The table lists the substitution energy, distance to the site's neighbours and change in volume per atom of 13 point defects in crystals that contain zirconium, calculated with rev-vdW-DF2 in VASP 6.6.1.

| crystal | crystal structure | defect | substitution energy (eV) | mean distance to neighbours (Å) | change in volume (%) |
|---|---|---|---|---|---|
| ZrTe2 | CdI2 type | Hf-doped, cell of 27 atoms | 0.237 | 2.88 | 0.0 |
| ZrTiTeSe3 | Pm | Sn-doped, cell of 24 atoms | 2.692 | 2.81 | 3.0 |
| ZrSe2 | CdI2 type | Lu-doped, cell of 27 atoms | −0.056 | 2.77 | 0.0 |
| ZrWSeS3 | P3m1 | Re-doped, cell of 24 atoms | 1.325 | 2.45 | −0.4 |
| ZrHfSe4 | P-3m1 | Bi-doped, cell of 36 atoms | 2.598 | 3.04 | 0.5 |
| ZrHf3Se8 | P2/m | As-doped, cell of 24 atoms | 1.921 | 2.66 | −1.4 |
| ZrSnSe2S2 | P3m1 | As-doped, cell of 24 atoms | 2.465 | 2.69 | −1.5 |
| ZrPtSe2S2 | P3m1 | V-doped, cell of 24 atoms | 2.515 | 2.50 | −3.2 |
| ZrMoTe2Se2 | P3m1 | As-doped, cell of 24 atoms | 1.575 | 2.62 | −0.5 |
| ZrHf2Te2Se4 | P3m1 | P-doped, cell of 36 atoms | 1.606 | 2.56 | −1.5 |
| ZrCl3 | P6_3/mcm | S-doped, cell of 24 atoms | 0.275 | 2.44 | 0.7 |
| ZrSnSe3S | P3m1 | Al-doped, cell of 24 atoms | −0.663 | 2.60 | −2.1 |
| ZrHfTe2Se2 | P-3m1 | Ti-doped, cell of 24 atoms | 0.318 | 2.80 | −1.3 |

Substitution energy does not follow distance to the site's neighbours in any clear way across these crystals. Nearly equal distance to the site's neighbours does not mean nearly equal substitution energy. For As-doped ZrMoTe2Se2 and Al-doped ZrSnSe3S the distance to the site's neighbours is 2.62 Å and 2.60 Å, the substitution energy 1.575 eV and −0.663 eV. The energies are for neutral defects, with the pure elements as the source and sink of atoms.